The mean nearest-neighbour distance and band gap of crystals that contain gallium

Calculations with VASP 6.6.1 at the r2SCAN level furnish the mean nearest-neighbour distance and band gap of the 9 crystals that contain gallium collected in the following table. It should be borne in mind that the mean atomic mass follows from the formula rather than from the calculations.

```
crystal	mean nearest-neighbour distance (Å)	mean atomic mass (u)	band gap (eV)
Mg2Sc3GaO8 (R-3m)	2.023	27	4.4
LuGaO3 (P6_3/mmc)	1.989	59	3.0
AlGa3P4 (P-43m)	2.363	45	1.9
Ga8As5P3 (Amm2)	2.397	64	1.4
AlGa2InAs4 (Pm)	2.475	73	0.6
GaB2Sb3 (Imm2)	2.341	76	0.3
AlGa2As2N (Cm)	2.112	55	0.0
GaIn3Sb2AsP (Pmm2)	2.590	95	0.0
GaTe (CsCl type)	3.192	99	0.0
```

In most cases, the crystal with the larger band gap of a given pair is the one with the lower mean atomic mass. Compare AlGa2InAs4 with AlGa2As2N. With 0.6 eV against 0.0 eV, AlGa2InAs4 has a larger band gap, yet its mean atomic mass of 73 u is higher than the 55 u of AlGa2As2N. Those crystals that contain arsenic, 4 in number, average 0.5 eV in band gap, whereas the rest average 1.9 eV.